Computed density, net spin moment per atom and volume per atom for a set of crystals that contain antimony

Calculations with PBE in the unnamed plane-wave code provide the density, net spin moment per atom and volume per atom of 9 crystals that contain antimony, which are set out in the table below.

```
crystal,structure,density (g/cm³),net moment per atom (μB),volume per atom (Å³)
Mn3Al2Co6Sb,P-3m1,7.852,1.2,12.23
Mn3Ni3SbP2,P-6,7.598,0.8,12.74
Ta3Mn3Sb2,Pmm2,11.845,0.7,16.67
Mn3NiSb3As5,Pm,7.467,0.2,17.85
Fe3NiSb3As5,Pm,7.647,0.1,17.48
MgCoAgSb,Pmn2_1,7.439,0.1,17.46
Mn2Rh2SbAs3,Pm,8.645,0.0,15.90
MnPtSb,I-4m2,10.092,0.0,20.39
CaMn2Sb2,P-3m1,5.093,0.0,25.66
```

In most cases, a crystal whose net spin moment per atom is larger than that of another has the smaller volume per atom of the two, though some pairs depart from this pattern. The comparison between Mn3NiSb3As5 and Mn2Rh2SbAs3 does not fit this picture. The net spin moment per atom of Mn3NiSb3As5 is 0.2 μB, larger than the 0.0 μB of Mn2Rh2SbAs3, but the volume per atom of Mn3NiSb3As5 is larger, at 17.85 Å³ compared with 15.90 Å³.